Here are 13 films with (110) faces with their surface energy, density of states near the Fermi level and mean nearest-neighbour distance. These values come from PBE calculations run in the unnamed code.

| crystal | crystal structure | film | surface energy (J/m²) | DOS within 0.2 eV of the Fermi level (states/eV per atom) | mean nearest-neighbour distance (Å) |
|---|---|---|---|---|---|
| Fe3CoB2(110) | Fmm2 | 3.6 Å | 2.58 | 0.88 | 1.9905 |
| TaVC2(110) | P4/mmm | 4.4 Å | 1.53 | 0.49 | 2.0724 |
| Ti2CN(110) | P4/mmm | 6.4 Å | 1.40 | 0.32 | 2.0938 |
| MnCo2Ni(110) | Pmm2 | 8.2 Å | 1.99 | 1.23 | 2.4252 |
| SrEuO2(110) | P4/mmm | 10.3 Å | 0.49 | 0.62 | 2.4658 |
| AlCo(110) | CsCl type | 4.0 Å | 2.27 | 1.43 | 2.4763 |
| Al2Cu(110) | antifluorite | 8.2 Å | 1.29 | 0.50 | 2.5038 |
| TiAlCu2(110) | P4mm | 10.3 Å | 1.51 | 0.76 | 2.5134 |
| AgSe(110) | zinc blende | 6.3 Å | 0.30 | 1.39 | 2.5306 |
| ZnAgPt2(110) | P4/mmm | 8.1 Å | 1.37 | 0.47 | 2.6638 |
| HfTi3(110) | P4/mmm | 4.2 Å | 1.39 | 1.43 | 2.7188 |
| ZnPb(110) | CsCl type | 15.5 Å | 0.32 | 0.50 | 3.1176 |
| PbBi(110) | P4/mmm | 5.0 Å | 0.23 | 0.49 | 3.2363 |

As a rough rule, crystals with a larger mean nearest-neighbour distance here tend to have a lower surface energy, though not in every case. AlCo(110) and Ti2CN(110) go against the trend. The mean nearest-neighbour distance is larger for AlCo(110) (2.4763 Å versus 2.0938 Å), but the surface energy of AlCo(110) (2.27 J/m²) is higher than that of Ti2CN(110) (1.40 J/m²). Although MnCo2Ni(110) and SrEuO2(110) nearly match in mean nearest-neighbour distance (2.4252 Å, 2.4658 Å), their surface energy values of 1.99 J/m² and 0.49 J/m² are clearly apart.